The electron mean free path at 300 K, elastic constant C13 and Poisson's ratio of crystals of three elements from calculation

For 7 crystals of three elements, the electron mean free path at 300 K, elastic constant C13 and Poisson's ratio were computed with the unnamed code using PBEsol. The values are collected in the table below.

| crystal | structure | electron mean free path at 300 K (nm) | C13 (GPa) | Poisson's ratio |
|---|---|---|---|---|
| Al2Ru3Mo3 | R32 | 2.25 | 193.4 | 0.33 |
| LaMg2Ge2 | P-3m1 | 7.99 | 42.1 | 0.30 |
| ZrMoN | P3m1 | 7.81 | 142.4 | 0.28 |
| Sc2AsO | R-3m | 2.40 | 89.9 | 0.27 |
| ZrMoN2 | P312 | 4.01 | 177.0 | 0.27 |
| TiTa2Si2 | P4/mbm | 12.54 | 135.2 | 0.23 |
| HfTiC2 | I4_1/amd | 18.21 | 114.9 | 0.21 |

Broadly speaking, electron mean free path at 300 K and Poisson's ratio move in opposite directions: the crystals whose electron mean free path at 300 K is longer mostly show a lower Poisson's ratio. A comparison of LaMg2Ge2 with Sc2AsO runs the other way. With 7.99 nm against 2.40 nm, the electron mean free path at 300 K of LaMg2Ge2 is longer, while its Poisson's ratio, 0.30 against 0.27, is higher. Splitting the table, one finds a mean Poisson's ratio of 0.29 among the 3 crystals that contain molybdenum and of 0.25 among the others.